## The minimum optical phonon frequency, density and mean nearest-neighbour distance of crystals of two elements

Using PET-MAD-S 1.6+D3(BJ) in UPET 0.3.1, we calculated the minimum optical phonon frequency, density and mean nearest-neighbour distance of 12 crystals of two elements, and the results are collected in the table below.

| crystal | structure | min. optical phonon at Γ (cm⁻¹) | density (g/cm³) | mean nearest-neighbour distance (Å) |
|---|---|---|---|---|
| V2O5 | P2_1/m | 97.21 | 3.9 | 1.689 |
| Mg3Sb2 | P-3m1 | 80.16 | 4.1 | 2.861 |
| GaSe | P6_3/mmc | 18.51 | 5.1 | 2.448 |
| As2S3 | R-3m | 39.99 | 4.0 | 2.520 |
| LiCl | wurtzite | 67.74 | 1.8 | 2.348 |
| InSe | C2/m | 57.17 | 6.0 | 2.671 |
| InSe | P6_3/mmc | 17.72 | 5.5 | 2.642 |
| SiH | P-3m1 | 397.51 | 1.5 | 1.490 |
| Ti3Ga | P6_3/mmc | 139.27 | 5.6 | 2.769 |
| SiO2 | P6_222 | -85.08 | 2.4 | 1.607 |
| FeS2 | Pnnm | 201.29 | 5.0 | 2.194 |
| GaSe | R3m | 58.09 | 5.1 | 2.448 |

The minimum optical phonon frequency and the density show no clear relation to each other here. Some of the phonon frequencies in the table are listed as negative. These are imaginary frequencies, and they show that the structure is not stable as it stands.